We tabulate the surface energy, ionisation energy, mean nearest-neighbour distance and minimum direct gap for 11 films that contain aluminium. Every entry was calculated. The method is PBE, and the program is VASP.

\begin{tabular}{lrrrrrr}
\hline
crystal & crystal structure & film & surface energy (J/m²) & ionisation energy (eV) & mean nearest-neighbour distance (Å) & minimum direct gap (eV) \\
\hline
GaAl3N4(11-20) & P3m1 & 6.3 Å & 2.04 & 5.8 & 1.84 & 2.415 \\
GaAlN2(11-20) & R3m & 4.7 Å & 2.04 & 5.3 & 1.85 & 1.358 \\
LuAlO3(11-20) & R3c & 10.5 Å & 1.28 & 6.3 & 1.93 & 3.707 \\
Al5P4N(100) & Imm2 & 5.6 Å & 0.90 & 5.4 & 2.16 & 0.542 \\
Al2Ga2PN3(11-20) & P3m1 & 8.3 Å & 0.75 & 4.7 & 1.94 & 0.793 \\
Al4As3P(010) & Cm & 8.0 Å & 0.73 & 5.5 & 2.41 & 1.476 \\
Al4SbAs3(11-20) & R3m & 10.4 Å & 0.60 & 5.0 & 2.49 & 0.927 \\
Al3Ga2Sb2As3(010) & Cm & 8.4 Å & 0.55 & 5.0 & 2.51 & 1.007 \\
GaAlSb2(11-20) & R3m & 11.0 Å & 0.51 & 4.7 & 2.68 & 0.612 \\
AlGaPN(11-20) & R3m & 7.1 Å & 0.50 & 5.4 & 1.99 & 0.975 \\
ZnAlInS4(11-20) & R3m & 4.0 Å & 0.23 & 5.9 & 2.35 & 1.672 \\
\hline
\end{tabular}

The mean nearest-neighbour distance ranges from 1.84 Å to 2.68 Å. The low end is GaAl3N4(11-20). The high end is GaAlSb2(11-20). The surface energy mostly falls as the mean nearest-neighbour distance grows. A few crystals may break this pattern. Compare Al4As3P(010) with AlGaPN(11-20). The mean nearest-neighbour distance is larger for Al4As3P(010), at 2.41 Å against 1.99 Å. The surface energy of Al4As3P(010), 0.73 J/m², is nevertheless higher than that of AlGaPN(11-20), 0.50 J/m².